**A comparison of work function, net spin moment per atom, density of states near the Fermi level and surface energy across films with (11-20) faces**

Using PBE in Quantum ESPRESSO, I worked out the work function, net spin moment per atom, density of states near the Fermi level and surface energy for 8 films with (11-20) faces, and these calculated values make up the table below.

| crystal | crystal structure | film | work function (eV) | net moment per atom (μB) | DOS within 0.2 eV of the Fermi level (states/eV per atom) | surface energy (J/m²) |
|---|---|---|---|---|---|---|
| FeCo(11-20) | R-3m | 6.3 Å | 4.25 | 2.2 | 1.277 | 2.36 |
| Co2Rh(11-20) | CdI2 type | 5.2 Å | 4.44 | 1.6 | 1.142 | 2.23 |
| NiCu(11-20) | R-3m | 7.5 Å | 4.42 | 0.2 | 1.076 | 1.99 |
| CoPd(11-20) | R-3m | 4.0 Å | 4.63 | 1.2 | 1.629 | 1.78 |
| MnCu(11-20) | R-3m | 5.1 Å | 4.03 | 1.9 | 0.812 | 1.53 |
| MnCoPb(11-20) | P6_3/mmc | 6.7 Å | 4.23 | 1.7 | 1.143 | 0.91 |
| Mn2BiSb(11-20) | P-6m2 | 8.4 Å | 4.24 | 1.8 | 0.597 | 0.79 |
| VMnBi2(11-20) | P-3m1 | 8.4 Å | 4.33 | 1.5 | 0.739 | 0.73 |

In most cases a larger work function goes with a smaller net spin moment per atom. FeCo(11-20) and MnCoPb(11-20) are a case where the tendency fails, since FeCo(11-20) has the larger work function (4.25 eV compared with 4.23 eV) but a net spin moment per atom that is larger (2.2 μB compared with 1.7 μB). For the 4 crystals that contain manganese, the average work function comes to 4.21 eV, against 4.44 eV for the remaining crystals.